# Band gap, mean nearest-neighbour distance and electron affinity in a set of films that contain silicon

Below are band gap, mean nearest-neighbour distance and electron affinity for 6 films that contain silicon. They come from calculations with r2SCAN, carried out in the unnamed code.

\begin{tabular}{lrrrrr}
\hline
crystal & crystal structure & film & band gap (eV) & mean nearest-neighbour distance (Å) & electron affinity (eV) \\
\hline
SnSiO4(110) & C222\_1 & 15.3 Å & 3.27 & 1.68 & 5.399 \\
SiO2(010) & Pna2\_1 & 17.8 Å & 4.54 & 1.60 & 3.724 \\
MgSiO3(11-20) & R-3 & 7.1 Å & 4.21 & 1.76 & 2.686 \\
Si2CN4(010) & P2\_1/m & 4.1 Å & 1.14 & 1.51 & 4.577 \\
SiGeN2O(100) & P2\_1 & 19.1 Å & 3.66 & 1.68 & 3.342 \\
Si3SnF(100) & – & 13 Å, H-capped, F at the surface & 0.94 & 2.12 & 5.827 \\
\hline
\end{tabular}

The band gap is largest for SiO2(010), with 4.54 eV, and smallest for Si3SnF(100), with 0.94 eV. In most pairs of crystals, the one with the larger electron affinity has the smaller band gap. For SnSiO4(110) and Si2CN4(010) the order is different: SnSiO4(110) has the larger electron affinity (5.399 eV versus 4.577 eV), while its band gap (3.27 eV) is larger than that of Si2CN4(010) (1.14 eV).